Crystals that contain yttrium, calculated maximum atomic spin moment and formation energy

The table lists the maximum atomic spin moment and formation energy of 9 crystals that contain yttrium, calculated with PBE in VASP 6.6.1.

| crystal | structure | max. spin moment of an atom (μB) | formation energy (eV/atom) |
|---|---|---|---|
| Y5Ni19B6 | P6/mmm | 0.00 | -0.483 |
| YNiB4 | I4/mmm | 0.00 | -0.582 |
| YGa3Ni | Pnma | 0.00 | -0.589 |
| YNi4C | P6/mmm | 0.00 | -0.265 |
| YMn8Zn3 | I4_1/amd | 0.64 | 0.144 |
| LaYTi2O6 | Pm | 0.69 | -3.041 |
| YMnSi | P4/nmm | 2.06 | -0.600 |
| YCrAl3 | Pnma | 2.31 | -0.210 |
| Y3In7Fe2 | R-3m | 2.43 | -0.130 |

No clear link between maximum atomic spin moment and formation energy appears here. The formation energy is highest for YMn8Zn3 and lowest for LaYTi2O6, at 0.144 eV/atom and -3.041 eV/atom.